We report the calculated ionisation energy and band gap of 8 films with (100) faces. All values come from PBE runs in SIESTA 5.4.2. These calculations start from structures relaxed with PBEsol.

```
crystal	crystal structure	film	ionisation energy (eV)	band gap (eV)
YSc2In3N6(100)	–	10 Å, Y at the surface	3.224	0.326
Cd5TeSe2S2(100)	I-4m2	6.5 Å	5.289	1.369
AlGa2As2N(100)	Imm2	3.7 Å	4.747	0.451
ZnGeN2(100)	Pna2_1	13.6 Å	5.216	1.209
GaInO3(100)	C2/m	19.0 Å	6.554	1.716
Al4GaAs5(100)	Imm2	8.0 Å	5.165	1.176
Sc2InN3(100)	C2/m	13.6 Å	3.930	0.805
SiGeO4(100)	Pmn2_1	8.4 Å	6.759	0.945
```

With 6.759 eV, SiGeO4(100) shows the highest ionisation energy. YSc2In3N6(100) shows the lowest, with 3.224 eV. A higher ionisation energy mostly goes with a larger band gap. Compared with Cd5TeSe2S2(100), SiGeO4(100) has a higher ionisation energy, 6.759 eV against 5.289 eV, and nevertheless a smaller band gap, 0.945 eV against 1.369 eV. For the 4 crystals that contain nitrogen, the ionisation energy averages 4.279 eV, compared with 5.942 eV for the rest.